Calculated change in volume per atom and distance to the site's neighbours for point defects in crystals that contain silicon

We calculated the change in volume per atom and distance to the site's neighbours of 11 point defects in crystals that contain silicon. The method was r2SCAN. The program was the unnamed code. The results are collected in the table below.

```
crystal	crystal structure	defect	change in volume (%)	mean distance to neighbours (Å)
NiSi2	fluorite	Re-doped, cell of 48 atoms	0.44	2.533
SiC	P6_3mc	B-doped, cell of 48 atoms	0.94	1.945
CdCuAgSiTe4	I-4	20% Pb	3.84	3.089
MoSi2	P6_222	Sn-doped, cell of 27 atoms	3.81	2.745
Si7C	Pmm2	In-doped, cell of 32 atoms	5.30	2.541
SiGe2Sn	Pm	8.33% Sb	2.26	2.775
Ni3PdSi2Ge2	Pm	25% Bi	6.49	2.776
SiC2	P3m1	6.25% Ga	5.82	1.856
SnSiO4	C222_1	Ga-doped, cell of 24 atoms	-1.03	1.824
CoNiSi4	P4/mmm	Pt-doped, cell of 24 atoms	2.87	2.439
CaSi2	R-3m	La-doped, cell of 24 atoms	0.54	3.111
```

Let us start with the change in volume per atom. Ni3PdSi2Ge2 with 25% Bi has the largest change in volume per atom in the table, at 6.49 %. Ga-doped SnSiO4 has the smallest, at −1.03 %. Next, compare the change in volume per atom with the distance to the site's neighbours. In this table, the two show no clear relation.